**Calculated maximum atomic spin moment, degree of spin polarisation near the Fermi level and density of states near the Fermi level of crystals that contain barium**

Using revTPSS in VASP 6.6.1, we calculated the maximum atomic spin moment, degree of spin polarisation near the Fermi level and density of states near the Fermi level of 7 crystals that contain barium, and the results are collected in the table below. The structures used here come from an earlier relaxation with PBEsol, a different method from the one used for the values. Mean atomic masses come straight from the formulae rather than from the calculations.

| crystal | structure | mean atomic mass (u) | max. spin moment of an atom (μB) | degree of spin polarisation (%) | DOS within 0.2 eV of the Fermi level (states/eV per atom) |
|---|---|---|---|---|---|
| BaCaVO4 | I4mm | 41.8 | 0.784 | 85.57 | 0.4 |
| BaHfFe2O6 | P4/mmm | 52.4 | 1.096 | 64.75 | 0.5 |
| BaZrFe2O6 | P4/mmm | 43.6 | 2.293 | 60.89 | 0.5 |
| Ba2TaFeO6 | P4/mmm | 60.7 | 3.604 | 52.50 | 0.2 |
| BaSrRu2O6 | Imm2 | 52.3 | 1.316 | 51.58 | 0.3 |
| BaHfFe2O6 | R32 | 52.4 | 2.762 | 51.38 | 0.5 |
| Ba2NiMoSe6 | Fm-3m | 90.3 | 1.091 | 20.91 | 0.7 |

The degree of spin polarisation near the Fermi level spans the range from 20.91 % for Ba2NiMoSe6 to 85.57 % for BaCaVO4. The mean atomic mass and the degree of spin polarisation near the Fermi level pull in opposite directions for most of these crystals, a higher mean atomic mass generally coming with a lower degree of spin polarisation near the Fermi level. The comparison of BaHfFe2O6 (P4/mmm) with BaSrRu2O6 goes against the trend. With 52.4 u to 52.3 u, BaHfFe2O6 (P4/mmm) has the higher mean atomic mass, but with 64.75 % to 51.58 %, its degree of spin polarisation near the Fermi level is the higher of the two.